### Crystals of space group R32 that contain oxygen, calculated minimum direct gaps

For 9 crystals of space group R32 that contain oxygen, the minimum direct gaps were calculated with PBE in Quantum ESPRESSO and are given in the table. Structures had been relaxed with PBEsol before these calculations. Unlike the other columns, the mean atomic mass needs no calculation beyond the formula.

| crystal | minimum direct gap (eV) | mean atomic mass (u) |
|---|---|---|
| KLiNb2O6 | 2.01 | 32.8 |
| LaScAl2O6 | 3.86 | 33.4 |
| CaHfAl2O6 | 3.96 | 36.9 |
| MgSnO3 | 2.46 | 38.2 |
| Sc2ZrPbO6 | 2.42 | 48.4 |
| Y2TiPbO6 | 1.67 | 52.9 |
| KLiBi2O6 | 0.28 | 56.0 |
| Y2SnPbO6 | 1.29 | 60.0 |
| ZrPbBi2O6 | 1.07 | 81.2 |

Crystals with a larger minimum direct gap mostly have a lower mean atomic mass. An exception: CaHfAl2O6, with minimum direct gap 3.96 eV, has a mean atomic mass of 36.9 u, while KLiNb2O6, with minimum direct gap 2.01 eV, has 32.8 u. So CaHfAl2O6 has the larger minimum direct gap, but its mean atomic mass is higher. Minimum direct gap ranges from 0.28 eV for KLiBi2O6 to 3.96 eV for CaHfAl2O6.